# The maximum atomic spin moment and formation energy of crystals that contain niobium

We consider here 6 crystals that contain niobium, whose maximum atomic spin moment and formation energy were computed with PBEsol in VASP and are listed in the table that follows. The column giving the mean atomic mass is derived from the formula, not from the calculations.

```
crystal       structure  max. spin moment of an atom (μB)  formation energy (eV/atom)  mean atomic mass (u)
LiNbCrO4         P4_322                             3.013                     -2.2309                  30.8
TiTa2NbO8           P-1                             0.090                     -2.8116                  52.6
NbVTe4             Cmmm                             0.577                     -0.2259                 109.0
DyNbS4            I-4m2                             4.785                     -1.1568                  63.9
Mg4Sc2NbVSb4       C222                             2.193                     -0.0995                  68.2
NbAl2Co8Ag         P3m1                             1.259                     -0.1141                  60.5
```

The formation energy is highest for Mg4Sc2NbVSb4, with -0.0995 eV/atom, and lowest for TiTa2NbO8, with -2.8116 eV/atom. The mean atomic mass and the formation energy broadly rise together: where the one is higher, the other is usually higher as well. Compare TiTa2NbO8 with LiNbCrO4: the mean atomic mass is higher for TiTa2NbO8 (52.6 u, against 30.8 u), whereas the formation energy is lower (-2.8116 eV/atom, against -2.2309 eV/atom).